# Crystals that contain manganese and their computed net spin moment per atom and formation energy

Here we gather the calculated net spin moment per atom and formation energy of 11 crystals that contain manganese. Every value was obtained with LDA using VASP.

```
crystal            structure  net moment per atom (μB)  formation energy (eV/atom)
Gd2MnRuO6              Fm-3m                      1.76                     -2.5266
MnCoSi                  Pnma                      0.73                     -0.4421
Mn4Zn3Pd               Im-3m                      0.00                      0.2247
La2MnRuO6              Fm-3m                      0.39                     -2.6860
RbMnF3      cubic perovskite                      0.00                     -2.6329
MgMn2Se4              spinel                      0.60                     -0.4788
MnSe2                   Pa-3                      0.34                     -0.3662
MnFe2CoNi8              Pmmm                      1.18                     -0.0401
Y2MnNiO6               P-6m2                      0.37                     -2.7196
Mn2Co4SiSb              R-3m                      1.17                     -0.1887
Mn2ZnTe3               P-3m1                      1.24                      0.1123
```

In this table, the formation energy and the net spin moment per atom show no clear relation to each other.